**Table of Fermi velocity and density of states near the Fermi level for crystals with the Heusler structure**

We calculate the Fermi velocity and density of states near the Fermi level of 14 crystals with the Heusler structure with WC, using FLEUR MaX-R8.1, and collect the results in the table below. All calculations use geometries relaxed beforehand with PBEsol. The mean atomic mass is not a result of the calculations. It follows directly from the formula.

| crystal | mean Fermi velocity (×10⁵ m/s) | DOS within 0.2 eV of the Fermi level (states/eV per atom) | mean atomic mass (u) |
|---|---|---|---|
| MnFe2Si | 1.301 | 1.0 | 48.7 |
| TiAlCu2 | 5.035 | 0.4 | 50.5 |
| TiGaCu2 | 5.096 | 0.4 | 61.2 |
| Li2MgPb | 8.489 | 0.2 | 61.3 |
| Li2CuBi | 7.374 | 0.3 | 71.6 |
| TiInCu2 | 4.538 | 0.5 | 72.4 |
| VFeRu2 | 3.078 | 1.0 | 77.2 |
| LiIn2Ru | 6.454 | 0.5 | 84.4 |
| Zr2ZnPd | 2.762 | 1.4 | 88.6 |
| VRh2Sn | 1.746 | 1.5 | 93.9 |
| HfAlPd2 | 4.683 | 0.6 | 104.6 |
| YInAg2 | 7.292 | 0.3 | 104.9 |
| YPd2Sn | 5.084 | 0.5 | 105.1 |
| LuPd2Sn | 5.724 | 0.4 | 126.6 |

The Fermi velocity ranges from 1.301 ×10⁵ m/s for MnFe2Si up to 8.489 ×10⁵ m/s for Li2MgPb. The density of states near the Fermi level and the Fermi velocity mostly move in opposite directions: where the density of states near the Fermi level is higher, the Fermi velocity is usually lower. LiIn2Ru does not fit this tendency: its density of states near the Fermi level is higher than that of TiAlCu2 (0.5 states/eV per atom against 0.4 states/eV per atom), yet its Fermi velocity is higher, 6.454 ×10⁵ m/s against 5.035 ×10⁵ m/s. Averaged over the 3 crystals that contain lithium, the Fermi velocity comes to 7.439 ×10⁵ m/s. The other crystals give a mean of 4.213 ×10⁵ m/s.